Maximum shift of a host atom and maximum gap near the Fermi level of hydrogen interstitials

The maximum shift of a host atom and maximum gap near the Fermi level of 9 hydrogen interstitials were calculated with r2SCAN+D3(BJ)-ATM, using the unnamed code, and are given in the table.

| crystal | crystal structure | defect | max. shift of a host atom (Å) | max. gap near the Fermi level (eV) |
|---|---|---|---|---|
| WMoSe2S2 | P3m1 | H interstitial, cell of 37 atoms | 0.05 | 0.28 |
| SiGe9 | I-4 | H interstitial, cell of 41 atoms | 0.44 | 0.43 |
| CuIrGeS4 | Imma | H interstitial, cell of 29 atoms | 0.20 | 0.52 |
| W3MoS8 | P-6m2 | H interstitial, cell of 49 atoms | 0.09 | 0.59 |
| CdS | zinc blende | H interstitial, cell of 33 atoms | 0.37 | 1.56 |
| In2O3 | R-3c | H interstitial, cell of 41 atoms | 0.28 | 1.74 |
| AlN | wurtzite | H interstitial, cell of 37 atoms | 0.04 | 1.86 |
| InHO2 | Pmn2_1 | H interstitial, cell of 33 atoms | 0.45 | 2.48 |
| CaF2 | fluorite | H interstitial, cell of 25 atoms | 0.02 | 4.01 |

Between maximum shift of a host atom and maximum gap near the Fermi level the table shows no evident link. The largest maximum gap near the Fermi level belongs to the H interstitial in CaF2 (4.01 eV), the smallest maximum gap near the Fermi level to the H interstitial in WMoSe2S2 (0.28 eV). Crystals that contain sulfur (4 of them) average 0.74 eV in maximum gap near the Fermi level. The others average 2.10 eV.